Crystals of space group Fmmm and their calculated volume per atom and density

The following table holds calculated values. It gives the volume per atom and density for 11 crystals of space group Fmmm. The calculations used PBEsol in VASP. The formula of each crystal gives its mean atomic mass. No calculation is involved in that value.

```
crystal	volume per atom (Å³)	density (g/cm³)	mean atomic mass (u)
In2Cd3Ag3	19.50	9.5	111
SrPd2As2	19.43	7.7	90
PdPt3S4	18.32	9.3	102
InAu3	17.90	16.4	176
LaNi2Si2	15.88	6.5	62
Al3Mo2	15.55	5.8	55
Nb3Al7Ni2	14.96	5.4	49
Fe5Co2	10.94	8.6	57
Sc2AlInN4	10.92	5.5	36
Fe4Ni	10.83	8.6	56
Mn2Fe3	10.68	8.6	55
```

The volume per atom ranges from 10.68 Å³ for Mn2Fe3 to 19.50 Å³ for In2Cd3Ag3. In most cases, the crystal with the higher mean atomic mass also has the larger volume per atom.

Fe4Ni and Nb3Al7Ni2 form an exception. Fe4Ni has the higher mean atomic mass of the two, with 56 u against 49 u. Its volume per atom, however, is smaller, with 10.83 Å³ against 14.96 Å³. Consider the 3 crystals that contain iron. Their volume per atom has a mean of 10.82 Å³. The other crystals have a mean volume per atom of 16.56 Å³.